This table collects the minimum optical phonon frequency, mean nearest-neighbour distance and maximum zone-centre phonon frequency without LO shift of 16 crystals that contain tellurium. Each value was calculated in MACE with MACE-MPA-0+D3(BJ).

\begin{tabular}{lrrrr}
\hline
crystal & structure & min. optical phonon at Γ (cm⁻¹) & mean nearest-neighbour distance (Å) & max. phonon at Γ, no LO shift (cm⁻¹) \\
\hline
GaInTeSe & P-3m1 & 16.39 & 2.6315 & 250.67 \\
InTe & P6\_3/mmc & 16.55 & 2.8140 & 197.09 \\
Zn3Hg3Te5Se & P3m1 & 17.79 & 2.6756 & 179.68 \\
Ta2Te2S9 & Fdd2 & 20.03 & 2.3826 & 358.45 \\
HgCdTe2 & P3m1 & 22.17 & 2.8329 & 137.22 \\
Cd4Te2SeS & Cm & 27.81 & 2.6504 & 249.81 \\
HgZnTe2 & P3m1 & 30.13 & 2.7199 & 168.40 \\
InGeTe3 & R-3 & 34.30 & 2.6468 & 285.00 \\
Bi3SbTe5Se & Cm & 38.57 & 3.0227 & 166.87 \\
Bi2Sb2Te5S & Pm & 42.10 & 2.9440 & 210.47 \\
Zn2TeSe & P-4m2 & 48.57 & 2.5232 & 195.03 \\
Sb4Te5Se & P2/m & 51.26 & 3.0072 & 177.00 \\
Ga4Te2SeS & Pm & 53.10 & 2.4632 & 280.85 \\
AlCuTe2 & I-42d & 53.74 & 2.5842 & 309.55 \\
AlAgTe2 & P3m1 & 55.89 & 2.7368 & 248.92 \\
Li2SnTeO6 & R3 & 180.91 & 1.9592 & 730.06 \\
\hline
\end{tabular}

Of all entries, Bi3SbTe5Se shows the largest mean nearest-neighbour distance and Li2SnTeO6 the smallest, with values of 3.0227 Å and 1.9592 Å. Crystals with a higher maximum zone-centre phonon frequency without LO shift tend to have a smaller mean nearest-neighbour distance. One counterexample is Cd4Te2SeS, whose maximum zone-centre phonon frequency without LO shift of 249.81 cm⁻¹ is higher than that of Zn2TeSe (195.03 cm⁻¹). Its mean nearest-neighbour distance of 2.6504 Å is nevertheless larger than the 2.5232 Å found for Zn2TeSe. Calculations such as these cannot establish that every crystal here can be made, and some of the crystals exist only on paper.